I ran 13 point defects in crystals that contain silicon through VASP at the r2SCAN level. The table gives their defect formation energy, maximum atomic spin moment and gap between filled and empty levels.

```
crystal	crystal structure	defect	defect formation energy (eV)	max. spin moment of an atom (μB)	gap between filled and empty levels (eV)
SiGe3Sn2N8	R3m	Sn vacancy (4-fold site), cell of 27 atoms	7.646	0.59	0.0
SiGeO4	P-42_1m	Ge vacancy, cell of 23 atoms	11.592	0.50	0.0
Si3Sn	Pmn2_1	Sn vacancy, cell of 31 atoms	3.353	0.20	0.0
Si5GeN8	Cc	Si vacancy (site 3 of 5), cell of 27 atoms	11.769	0.42	0.0
HfSiO4	I4_1/amd	Hf vacancy, cell of 35 atoms	19.573	0.45	0.0
SiC	wurtzite	Si vacancy, cell of 35 atoms	7.186	0.37	0.0
Th2SiGeO8	I-4m2	Si vacancy, cell of 47 atoms	16.148	0.77	0.1
Si5Ge7N16	P1	N vacancy (site 10 of 16), cell of 27 atoms	3.938	0.25	0.2
SiGe3O8	P2/m	Ge vacancy (site 2 of 2), cell of 47 atoms	12.389	0.65	0.2
Si2GeN4	P1	Si vacancy (site 8 of 8), cell of 27 atoms	11.591	0.68	0.7
YScSi2O7	C2	Si vacancy, cell of 32 atoms	15.670	0.91	0.7
Zr3SiO8	P-43m	Zr vacancy, cell of 47 atoms	16.675	0.66	1.0
LiSi2N3	Cmc2_1	H interstitial, cell of 37 atoms	3.220	0.06	1.5
```

The largest maximum atomic spin moment in the table belongs to the Si vacancy in YScSi2O7 (0.91 μB). The smallest belongs to the H interstitial in LiSi2N3 (0.06 μB). Defect formation energy and maximum atomic spin moment tend to go together. Where the defect formation energy is higher, the maximum atomic spin moment is usually larger too. The Hf vacancy in HfSiO4 and the Si vacancy in Si2GeN4 go against this. The Hf vacancy in HfSiO4 has the higher defect formation energy of the two (19.573 eV against 11.591 eV), but its maximum atomic spin moment is smaller: 0.45 μB against 0.68 μB.

The defects are neutral. Their energies are for atoms exchanged with the pure elements.